The rows hold 18 point defects in crystals that contain gallium. Their distance to the site's neighbours and change in volume per atom are calculated values, obtained with MACE-MPA-0 in MACE 0.3.16.

| crystal | crystal structure | defect | mean distance to neighbours (Å) | change in volume (%) |
|---|---|---|---|---|
| GaIn2Te3 | P-3m1 | 12.5% Sn | 3.1442 | 0.46 |
| AlGa | R-3m | 25% Sn | 2.9708 | 7.06 |
| GaInSb2 | P3m1 | 5.56% Te | 2.8677 | 0.54 |
| Ga | Cmce | Cd-doped, cell of 32 atoms | 2.8435 | 0.96 |
| Ga3Pt5 | Cmmm | Zn-doped, cell of 32 atoms | 2.7983 | -0.21 |
| Ba2TaGaO6 | Fm-3m | La-doped, cell of 40 atoms | 2.7877 | -0.85 |
| Ga3Sb2As | Cmc2_1 | 4.17% Si | 2.5788 | -0.27 |
| GaFe3 | P6_3/mmc | Co-doped, cell of 24 atoms | 2.5773 | -0.14 |
| AlGaSbAs | R3m | Zn-doped, cell of 28 atoms | 2.5734 | 0.14 |
| GaP | zinc blende | In-doped, cell of 32 atoms | 2.5379 | 1.70 |
| Ga4In2As5P | Pm | Ti-doped, cell of 24 atoms | 2.4786 | -1.46 |
| AlGaAsP | I2_12_12_1 | Ge-doped, cell of 32 atoms | 2.4618 | 0.34 |
| GaAlP2 | R3m | S-doped, cell of 28 atoms | 2.3762 | -0.30 |
| Ga2CdS4 | I-4 | Zn-doped, cell of 35 atoms | 2.3597 | 1.04 |
| Ga2InN3 | P6_3mc | Ti-doped, cell of 36 atoms | 1.9410 | -1.47 |
| GaAl3N4 | P-43m | C-doped, cell of 32 atoms | 1.9300 | 0.48 |
| Li2AlGaO4 | C222_1 | 25% Ti | 1.8531 | 1.44 |
| GaInSbN | R3m | Si-doped, cell of 28 atoms | 1.7439 | -0.40 |

No clear link between distance to the site's neighbours and change in volume per atom appears here. The change in volume per atom ranges from -1.47 % for Ti-doped Ga2InN3 to 7.06 % for AlGa with 25% Sn.